For 10 selenium vacancies, I calculated the defect formation energy and outward shift of the neighbours with PBE+D3(BJ), using VASP 6.6.1. The values are collected below.

```
crystal       crystal structure                                                                defect  defect formation energy (eV)  mean outward shift of neighbours (Å)
ZrHfSnSe6                  P3m1                            Se vacancy (site 5 of 6), cell of 35 atoms                         3.450                                 0.081
TiPt3Se7S                    Pm                            Se vacancy (site 1 of 7), cell of 23 atoms                         1.846                                 0.012
Pt2Se3S                    P3m1                            Se vacancy (site 2 of 3), cell of 23 atoms                         1.998                                -0.002
Nb2Mo2Te3Se5                 Pm                            Se vacancy (site 5 of 5), cell of 23 atoms                         2.857                                 0.164
ZrSnSe4                   P-3m1                           Se vacancy (next to 3 Sn), cell of 23 atoms                         1.400                                 0.021
WSe2                   P6_3/mmc  Se vacancy, −3% biaxial strain in the (0001) plane, cell of 23 atoms                         2.665                                -0.075
W2Se3S                     P3m1                            Se vacancy (site 3 of 3), cell of 23 atoms                         3.020                                -0.080
TaSeS                      P3m1                            Se vacancy (site 1 of 4), cell of 35 atoms                         2.885                                 0.265
WSeS                      P-3m1                            Se vacancy (site 2 of 2), cell of 35 atoms                         2.798                                -0.081
GeSnSe4                   P-3m1                           Se vacancy (next to 3 Ge), cell of 23 atoms                         0.779                                 0.133
```

At the upper end of the defect formation energy values is the Se vacancy in ZrHfSnSe6 with 3.450 eV. At the lower end is the Se vacancy in GeSnSe4 with 0.779 eV. The outward shift of the neighbours does not follow the defect formation energy in any recognisable pattern here. For the defects, which are neutral, the energies are referenced to the pure elements as the source and sink of atoms.